### Computed defect formation energy, gap between filled and empty levels and maximum atomic spin moment of selected indium vacancies

The table lists the defect formation energy, gap between filled and empty levels and maximum atomic spin moment of 8 indium vacancies, calculated with PBEsol in SIESTA 5.4.2.

```
crystal	crystal structure	defect	defect formation energy (eV)	gap between filled and empty levels (eV)	max. spin moment of an atom (μB)
AlInO3	R3c	In vacancy, cell of 39 atoms	8.220	0.00	0.47
ZnAlInO4	Imma	In vacancy, cell of 27 atoms	7.944	0.00	0.40
ScInO3	R32	In vacancy, cell of 39 atoms	8.290	0.00	0.50
GaInN2	P3m1	In vacancy (site 1 of 2), +2.4% biaxial strain in the (0001) plane, cell of 31 atoms	6.040	0.00	0.68
ScGaIn2N4	P3m1	In vacancy (site 1 of 2), cell of 31 atoms	6.370	0.00	0.74
GaIn3O6	R3	In vacancy (site 2 of 3), cell of 39 atoms	8.756	0.03	0.50
ScInN2	P3m1	In vacancy, cell of 35 atoms	6.693	0.11	0.66
ScAl3In2N6	P31m	In vacancy, cell of 35 atoms	6.066	0.48	0.70
```

The smallest maximum atomic spin moment in the table is that of the In vacancy in ZnAlInO4 (0.40 μB), and the largest maximum atomic spin moment is that of the In vacancy in ScGaIn2N4 (0.74 μB). In most cases, the defect formation energy is lower where the maximum atomic spin moment is larger. The tendency does not hold for the In vacancy in GaIn3O6 relative to the In vacancy in ZnAlInO4: with 0.50 μB against 0.40 μB, the In vacancy in GaIn3O6 has the larger maximum atomic spin moment, but its defect formation energy of 8.756 eV is higher than that of the In vacancy in ZnAlInO4, 7.944 eV. Likewise, the In vacancy in ScGaIn2N4 has a larger maximum atomic spin moment than the In vacancy in GaInN2 (0.74 μB and 0.68 μB, respectively), while the defect formation energy of the In vacancy in ScGaIn2N4 (6.370 eV) is higher than that of the In vacancy in GaInN2 (6.040 eV). Only neutral defects are treated, and their energies are referenced to the pure elements, with which atoms are exchanged.